Ionisation energy, electron affinity and minimum direct gap: results for films with (100) faces

The table below lists ionisation energy, electron affinity and minimum direct gap for 17 films with (100) faces, calculated with HSE06@PBE in GPAW. Structural relaxation was done separately, with r2SCAN, before these runs.

```
crystal         crystal structure    film  ionisation energy (eV)  electron affinity (eV)  minimum direct gap (eV)
HfSnO4(100)                  Cmmm  13.4 Å                   8.708                     5.5                      3.3
In2O3(100)                   C2/m  17.4 Å                   7.438                     5.3                      2.1
GaAlAs2(100)               Pmn2_1   6.1 Å                   5.612                     4.7                      0.9
Cd3Se2S(100)                I-4m2   8.6 Å                   6.347                     4.1                      2.2
Cd3TeSeS(100)                Imm2   8.7 Å                   5.903                     4.0                      1.9
CdBiS2Br(100)                C2/m  13.3 Å                   5.743                     4.0                      1.8
ZnCd2Se2S(100)              I-4m2   8.4 Å                   6.336                     4.0                      2.4
Cd2SeS(100)                Pmn2_1   6.3 Å                   6.361                     3.9                      2.4
Cd3SeS2(100)                 Imm2   4.2 Å                   6.516                     3.6                      2.9
Zn4TeSe2S(100)              I-42m   5.7 Å                   6.406                     3.3                      3.1
NaNO2(100)                   Imm2   7.1 Å                   6.854                     2.4                      4.6
Cs2S3(100)                 Cmc2_1   7.6 Å                   4.792                     2.0                      2.7
CsBaI3(100)                  Pnma   9.1 Å                   6.636                     2.0                      4.6
HfO2(100)                I4_1/amd   8.0 Å                   7.920                     1.9                      6.4
CsCSN(100)                   Pnma   4.0 Å                   6.572                     1.4                      5.2
NaBF4(100)                   Cmcm  10.2 Å                  11.266                     1.1                     10.2
RbO(100)                     Immm  12.5 Å                   3.292                     0.9                      2.4
```

Values of electron affinity range from 0.9 eV for RbO(100) to 5.5 eV for HfSnO4(100). Crystals with a larger electron affinity mostly have a smaller minimum direct gap. Compare NaNO2(100) and RbO(100): NaNO2(100) has the larger electron affinity (2.4 eV, 0.9 eV), yet its minimum direct gap of 4.6 eV is larger than that of RbO(100), 2.4 eV. HfSnO4(100) and Cd3TeSeS(100) also break the tendency. HfSnO4(100) has the larger electron affinity of the two, 5.5 eV against 4.0 eV, but its minimum direct gap of 3.3 eV is larger than the 1.9 eV of Cd3TeSeS(100). Mean electron affinity is 1.8 eV for the 3 crystals that contain caesium and 3.5 eV for the rest.